We calculated the band gap and maximum zone-centre phonon frequency without LO shift of 10 crystals of three elements. The method was PBEsol. The calculations ran in VASP 6.6.1. The column with the mean atomic mass needs no calculation. The formula determines it.

```
crystal,structure,band gap (eV),mean atomic mass (u),"max. phonon at Γ, no LO shift (cm⁻¹)"
Cs5AgTe3,P-62m,1.02,128.36,132
Ti2NiMo,Heusler,0.00,62.59,270
BaAlGe,P-6m2,0.00,78.98,340
Ta2As3P,Cm,0.00,102.94,348
AlCuS2,P6_3/mmc,1.29,38.66,498
Y2PF3,Cmmm,0.88,44.30,514
MgSiP2,P3m1,0.00,28.58,533
Sn2SN2,P6_3/mmc,0.00,59.50,569
TiGeO4,Cmmm,1.21,30.75,799
KTaO3,Cmmm,2.13,53.61,808
```

As a rule, a higher mean atomic mass goes with a lower maximum zone-centre phonon frequency without LO shift in this table. Not every pair follows the trend. For Sn2SN2, the mean atomic mass is 59.50 u and the maximum zone-centre phonon frequency without LO shift is 569 cm⁻¹. For AlCuS2, they are 38.66 u and 498 cm⁻¹. So Sn2SN2 has the higher mean atomic mass but the higher maximum zone-centre phonon frequency without LO shift. KTaO3 and MgSiP2 also depart from the tendency: KTaO3 has the higher mean atomic mass (53.61 u against 28.58 u), yet its maximum zone-centre phonon frequency without LO shift is higher (808 cm⁻¹ against 533 cm⁻¹).

The band gaps here come from PBEsol. Such band gaps are usually smaller than measured ones.